Crystals of two elements: minimum direct gaps

The minimum direct gaps given here for 13 crystals of two elements came from PBEsol+D3 calculations run in GPAW 26.7.0. The structures used here had first been relaxed with PBEsol. The mean atomic mass in the table was not a result of the calculations but followed from the formula.

| crystal | structure | mean atomic mass (u) | minimum direct gap (eV) |
|---|---|---|---|
| AlF3 | R-3c | 21.0 | 7.678 |
| SnO2 | P4_2/mnm | 50.2 | 0.658 |
| ZnS | zinc blende | 48.7 | 2.077 |
| HgP2 | P4_32_12 | 87.5 | 1.209 |
| SiO2 | P6_222 | 20.0 | 5.757 |
| ZnF2 | P6_222 | 34.5 | 4.172 |
| Ga2O3 | Cmcm | 37.5 | 1.459 |
| InSe | Pnnm | 96.9 | 1.002 |
| BeO | wurtzite | 12.5 | 7.440 |
| SiC | wurtzite | 20.0 | 3.905 |
| NaCl | rock salt | 29.2 | 4.993 |
| SiC | P6_3mc | 20.0 | 3.091 |
| ZnP2 | P4_32_12 | 42.4 | 1.454 |

Where the minimum direct gap was larger, the mean atomic mass was mostly lower. NaCl and SiC (P6_3mc) did not fit this. The minimum direct gap of NaCl was larger (4.993 eV against 3.091 eV), but its mean atomic mass, 29.2 u, was higher than the 20.0 u of SiC (P6_3mc). The minimum direct gap ranged from 0.658 eV for SnO2 to 7.678 eV for AlF3.